Below are 8 crystals that contain arsenic. Their effective electron mass, volume per atom and formation energy come from calculations with PBEsol in GPAW. The column with the mean atomic mass needs no calculation. The formula is enough to find it.

```
crystal	electron mass (mₑ)	volume per atom (Å³)	formation energy (eV/atom)	mean atomic mass (u)
AgAsF4 (Cmmm)	0.867	15.7	-1.5360	43.13
Al4As3PO16 (I-4)	0.630	16.2	-2.1155	25.82
Al2SbAs (Pmn2_1)	0.343	25.9	-0.2576	62.66
Li4Mg4BiAs3 (P-43m)	0.169	21.0	-0.6358	46.56
Ga2AsP (P3m1)	0.160	21.8	-0.3285	61.34
NaAsSe2 (R3m)	0.140	22.9	-0.5088	63.96
AlIn3AsP3 (Aem2)	0.074	24.6	-0.2930	67.41
AlGaInAs3 (Pm)	0.033	24.6	-0.2984	72.72
```

The largest effective electron mass belongs to AgAsF4, with 0.867 mₑ. The smallest effective electron mass belongs to AlGaInAs3, with 0.033 mₑ. There is a trend in the table. Crystals with a larger effective electron mass tend to have a lower mean atomic mass. Compare AgAsF4 with Al4As3PO16. The effective electron mass is larger for AgAsF4 (0.867 mₑ) than for Al4As3PO16 (0.630 mₑ). But the mean atomic mass of AgAsF4 (43.13 u) is higher than that of Al4As3PO16 (25.82 u).